### Summary of work function, net spin moment per atom, surface energy and density of states near the Fermi level for films that contain tantalum

For 9 films that contain tantalum, the work function, net spin moment per atom, surface energy and density of states near the Fermi level were calculated in GPAW 26.7.0 with PBEsol, and the table collects the results.

```
crystal,crystal structure,film,work function (eV),net moment per atom (μB),surface energy (J/m²),DOS within 0.2 eV of the Fermi level (states/eV per atom)
TaVO4(100),I-4m2,7.7 Å,4.4,0.33,0.897,0.5
TaFeO4(001),P2_1/c,10.2 Å,5.7,0.81,1.184,0.4
TaMnGe4(100),C2/m,8.2 Å,4.6,0.30,1.216,0.7
HfTaCrN3(010),Imm2,8.7 Å,3.1,0.28,1.232,0.3
TaCrO4(100),Cmmm,6.5 Å,5.0,0.45,1.431,0.5
TiTaAl3Co(010),Amm2,5.6 Å,4.1,0.08,2.048,1.0
TiTaCoRu(110),P4mm,8.6 Å,4.5,0.14,2.353,0.8
TaMn2Al(110),Heusler,4.2 Å,4.6,0.79,2.624,0.8
TaCrC2(10-10),R-3m,5.3 Å,4.5,0.06,3.102,0.5
```

The net spin moment per atom ranged from 0.06 μB for TaCrC2(10-10) to 0.81 μB for TaFeO4(001). Where the work function was larger, the net spin moment per atom was usually larger too. One exception was TaCrC2(10-10): its work function was larger than that of HfTaCrN3(010) (4.5 eV against 3.1 eV), yet its net spin moment per atom was smaller (0.06 μB against 0.28 μB). Taken as a group, the 3 crystals that contain oxygen averaged 0.53 μB in net spin moment per atom, the remaining ones 0.28 μB.